## Table of maximum atomic spin moment and electron affinity for films with (110) faces that contain oxygen

The table lists 9 films with (110) faces that contain oxygen with their maximum atomic spin moment and electron affinity. All values were calculated with PBEsol in the unnamed code.

```
crystal          crystal structure                    film  max. spin moment of an atom (μB)  electron affinity (eV)
NiWO4(110)                    P2/c                   3.5 Å                             1.443                    6.34
NiMoO4(110)                   Cmcm                   4.7 Å                             1.475                    6.25
Ba2FeBiO6(110)               Fm-3m                   8.7 Å                             3.691                    4.43
MgVO3(110)                    Cmcm                  14.0 Å                             0.754                    3.45
Ca2Ti2MnO8(110)               C2/m                  15.6 Å                             2.389                    3.63
NbVO4(110)                  I4_1md                   4.7 Å                             1.284                    5.01
V2Mn2O7(110)                  C2/m                  10.0 Å                             3.807                    4.92
TaCrO4(110)                 I4_1md                   9.3 Å                             2.270                    5.16
Zn2CuGeO4(110)                   –  8 Å, Ge at the surface                             0.538                    4.82
```

No clear pattern connects the electron affinity with the maximum atomic spin moment in this table. The maximum atomic spin moment ranges from 0.538 μB for Zn2CuGeO4(110) to 3.807 μB for V2Mn2O7(110). NbVO4(110) and V2Mn2O7(110) are close in electron affinity, with 5.01 eV and 4.92 eV. In maximum atomic spin moment they are far apart, at 1.284 μB and 3.807 μB.